## Crystals of space group C222: mean nearest-neighbour distance and density

The table lists mean nearest-neighbour distance and density for 8 crystals of space group C222, calculated at the r2SCAN level with GPAW. The column of mean atomic mass follows directly from each formula.

<table>
<tr><th>crystal</th><th>mean atomic mass (u)</th><th>mean nearest-neighbour distance (Å)</th><th>density (g/cm³)</th></tr>
<tr><td>TiV2WGe8</td><td>76</td><td>2.5694</td><td>8.40</td></tr>
<tr><td>Si11Sn</td><td>36</td><td>2.5018</td><td>3.62</td></tr>
<tr><td>Ti2NbVSi8</td><td>39</td><td>2.5086</td><td>4.65</td></tr>
<tr><td>TiTa3Si8</td><td>68</td><td>2.5361</td><td>7.82</td></tr>
<tr><td>GaInSb2</td><td>107</td><td>2.8879</td><td>7.01</td></tr>
<tr><td>Ti2TaAl6</td><td>49</td><td>2.7088</td><td>4.86</td></tr>
<tr><td>Sn5Pb3</td><td>152</td><td>3.0818</td><td>8.65</td></tr>
<tr><td>SrCa3Si8</td><td>36</td><td>2.5775</td><td>2.82</td></tr>
</table>

A higher mean atomic mass tends to go with a larger mean nearest-neighbour distance. An exception is TiV2WGe8: its mean atomic mass is higher than that of Ti2TaAl6 (76 u against 49 u), yet its mean nearest-neighbour distance is smaller (2.5694 Å against 2.7088 Å). Extremes of mean nearest-neighbour distance: Sn5Pb3 at 3.0818 Å and Si11Sn at 2.5018 Å.